The minimum direct gap and effective hole mass of 14 crystals of three elements follow. They were calculated with CP2K 2026.2, using PBE. Before these calculations, the structures were relaxed with PBEsol. The mean atomic mass is not a calculated result. It follows from the formula.

```
crystal           minimum direct gap (eV)  hole mass (mₑ)  mean atomic mass (u)
CaGeSe3 (R3c)                         1.0             0.5                    70
La2ReO5 (P4/n)                        0.8             2.0                    68
Al2InAs3 (Cm)                         1.1             0.2                    66
Si2Ge3Sn (C222)                       0.5             0.1                    65
Rb4HCl3 (P4/mmm)                      3.6             1.9                    56
Sn2TeO5 (C2/c)                        1.4             1.0                    56
LaSbO4 (Pbcn)                         3.1             1.3                    54
LaY3O6 (P3m1)                         4.4             1.1                    50
K2WO4 (C2/m)                          4.9             3.1                    47
PbS2O5 (P2_1/c)                       3.7             1.5                    44
Sr2Zr7O16 (R-3)                       4.3             3.0                    43
Mg4CdS5 (I-4m2)                       2.7             0.8                    37
Y2Si2O7 (P2_1/m)                      5.6             4.3                    31
Li5AsO (F-43m)                        0.4             0.2                    18
```

The largest effective hole mass belongs to Y2Si2O7, at 4.3 mₑ. The smallest effective hole mass belongs to Si2Ge3Sn, at 0.1 mₑ. In most cases a larger minimum direct gap goes with a larger effective hole mass. This is a tendency, not a law.

Compare LaY3O6 and La2ReO5. The minimum direct gap of LaY3O6 is larger: 4.4 eV against 0.8 eV. But its effective hole mass is smaller: 1.1 mₑ against 2.0 mₑ. For the 9 crystals that contain oxygen, the effective hole mass averages 1.9 mₑ. The remaining crystals average 0.7 mₑ.